The 9 films that contain nitrogen considered here were each calculated with PBE, using Quantum ESPRESSO 7.5, and their ionisation energy, surface energy, band gap and mean nearest-neighbour distance are collected in the table.

| crystal | crystal structure | film | ionisation energy (eV) | surface energy (J/m²) | band gap (eV) | mean nearest-neighbour distance (Å) |
|---|---|---|---|---|---|---|
| BN(110) | zinc blende | 5.1 Å | 6.46 | 2.7 | 2.57 | 1.49 |
| Sn3N4(0001) | P6_3/m | 3.5 Å | 6.06 | 0.8 | 1.14 | 2.04 |
| ZnGeN2(010) | Pna2_1 | 13.0 Å | 5.97 | 1.6 | 1.53 | 1.89 |
| AlN(110) | zinc blende | 10.9 Å | 5.56 | 2.2 | 2.53 | 1.87 |
| ZnSiN2(11-20) | R3m | 7.7 Å | 5.53 | 1.0 | 1.22 | 1.77 |
| Al2InN3(11-20) | P3m1 | 6.5 Å | 5.33 | 1.5 | 1.22 | 1.88 |
| InN(110) | zinc blende | 8.9 Å | 5.16 | 1.3 | 0.42 | 2.14 |
| Ga3As2N(100) | Imm2 | 5.7 Å | 5.14 | 0.6 | 0.74 | 2.12 |
| Sr2NF(11-20) | R-3m | 7.6 Å | 2.42 | 0.8 | 0.56 | 2.44 |

The data suggest a general tendency: where the ionisation energy is higher, the band gap is usually larger too. Sn3N4(0001) and AlN(110) go against this tendency. Sn3N4(0001) has the higher ionisation energy of the two (6.06 eV against 5.56 eV). Yet its band gap is smaller: 1.14 eV against 2.53 eV. With ionisation energy values of 5.56 eV and 5.53 eV, AlN(110) and ZnSiN2(11-20) are almost indistinguishable in this respect, whereas their band gap values, 2.53 eV and 1.22 eV, are clearly distinct.